For 15 crystals of space group Pm-3, the formation energy and lattice parameter a were calculated with r2SCAN using GPAW, and the results are collected in the table below. The calculations do not produce the mean atomic mass, which is determined by the formula of each crystal.

```json
[
  {"crystal": "Nb6InPb", "mean atomic mass (u)": 109.93, "formation energy (eV/atom)": -0.0265, "a (Å)": 5.328},
  {"crystal": "Nb6GaPb", "mean atomic mass (u)": 104.29, "formation energy (eV/atom)": -0.0968, "a (Å)": 5.259},
  {"crystal": "Nb6SnPb", "mean atomic mass (u)": 110.42, "formation energy (eV/atom)": -0.1144, "a (Å)": 5.326},
  {"crystal": "Nb6InSn", "mean atomic mass (u)": 98.87, "formation energy (eV/atom)": -0.1435, "a (Å)": 5.304},
  {"crystal": "Nb6AlIn", "mean atomic mass (u)": 87.40, "formation energy (eV/atom)": -0.1453, "a (Å)": 5.244},
  {"crystal": "Nb6CoRh", "mean atomic mass (u)": 89.91, "formation energy (eV/atom)": -0.1639, "a (Å)": 5.106},
  {"crystal": "AlIrMo6", "mean atomic mass (u)": 99.36, "formation energy (eV/atom)": -0.1754, "a (Å)": 4.963},
  {"crystal": "Nb6BiSb", "mean atomic mass (u)": 111.02, "formation energy (eV/atom)": -0.2099, "a (Å)": 5.317},
  {"crystal": "Nb6GaSn", "mean atomic mass (u)": 93.23, "formation energy (eV/atom)": -0.2179, "a (Å)": 5.234},
  {"crystal": "Nb6AlSn", "mean atomic mass (u)": 87.89, "formation energy (eV/atom)": -0.2260, "a (Å)": 5.243},
  {"crystal": "Nb6AlGa", "mean atomic mass (u)": 81.77, "formation energy (eV/atom)": -0.2372, "a (Å)": 5.171},
  {"crystal": "Ta6SiGe", "mean atomic mass (u)": 148.30, "formation energy (eV/atom)": -0.2424, "a (Å)": 5.128},
  {"crystal": "Nb6AlSb", "mean atomic mass (u)": 88.27, "formation energy (eV/atom)": -0.2879, "a (Å)": 5.236},
  {"crystal": "Nb6GaGe", "mean atomic mass (u)": 87.47, "formation energy (eV/atom)": -0.2884, "a (Å)": 5.152},
  {"crystal": "V6SiAs", "mean atomic mass (u)": 51.08, "formation energy (eV/atom)": -0.5161, "a (Å)": 4.714}
]
```

At 5.328 Å, the lattice parameter a of Nb6InPb is the largest in the set. At the other end, V6SiAs has a lattice parameter a of 4.714 Å. Crystals with a higher formation energy generally have a larger lattice parameter a as well, although the trend is not without exceptions. AlIrMo6 and Nb6AlSb go against this tendency. AlIrMo6 has the higher formation energy (-0.1754 eV/atom against -0.2879 eV/atom), yet its lattice parameter a is smaller (4.963 Å against 5.236 Å). The lattice parameter a increases at each step along Nb6GaGe 5.152 Å, Nb6GaSn 5.234 Å, Nb6GaPb 5.259 Å, in which a single element is replaced by the next one down its group.